Calculations with PBEsol in SIESTA gave the Fermi velocity, formation energy, volume per atom and Debye temperature of 11 crystals of the Cu3Au type. The table shows the results.

| crystal | mean Fermi velocity (×10⁵ m/s) | formation energy (eV/atom) | volume per atom (Å³) | elastic Debye temperature (K) |
|---|---|---|---|---|
| Cd3Pd | 11.97 | -0.23 | 18.12 | 211 |
| AgAu3 | 10.02 | -0.05 | 16.98 | 167 |
| Mg3Ni | 7.45 | 0.05 | 17.35 | 404 |
| YIn3 | 7.29 | -0.49 | 23.89 | 232 |
| Al3Ni | 7.05 | -0.21 | 13.71 | 467 |
| LaTl3 | 6.57 | -0.37 | 27.87 | 154 |
| LaGa3 | 6.01 | -0.50 | 21.34 | 290 |
| LaIn3 | 5.89 | -0.51 | 26.16 | 226 |
| ScPt3 | 4.00 | -1.08 | 15.40 | 337 |
| Pd3Pt | 2.79 | -0.02 | 14.54 | 290 |
| GaRu3 | 2.78 | 0.17 | 13.68 | 315 |

In most cases, a larger volume per atom comes with a lower Debye temperature. Mg3Ni and Pd3Pt break the pattern. The volume per atom is 17.35 Å³ for Mg3Ni and 14.54 Å³ for Pd3Pt. The Debye temperature is 404 K for Mg3Ni and 290 K for Pd3Pt, so that of Mg3Ni is higher. YIn3 and AgAu3 also break the trend. YIn3 has the larger volume per atom, 23.89 Å³ compared with 16.98 Å³. But its Debye temperature, 232 K, is higher than the 167 K of AgAu3.